Using SIESTA 5.4.2 with LDA, net spin moments per atom were calculated for 10 crystals of space group F-43m. The table gives the results. Structures used here were first relaxed at the PBE level. Unlike the other columns, the mean atomic mass needs no calculation, only the formula.

```
crystal    net moment per atom (μB)  mean atomic mass (u)
Mn2CoSi                         0.7                 49.22
CaLiTiH6                        0.1                 11.21
BaLiTiH6                        0.1                 22.02
Mn2CoSn                         1.7                 71.88
CdFe5O8                         0.9                 37.12
SrLiTiH6                        0.1                 16.50
Cr4AlCuS8                       0.9                 39.64
LiTiPbH6                        0.0                 29.78
Mn3O4                           1.1                 32.69
V4GaS8                          0.4                 40.77
```

A higher mean atomic mass tends to come with a larger net spin moment per atom in this set. Not every pair fits. Mn2CoSi has 49.22 u for the mean atomic mass and Mn3O4 has 32.69 u, but the net spin moment per atom of Mn2CoSi (0.7 μB) is smaller than that of Mn3O4 (1.1 μB).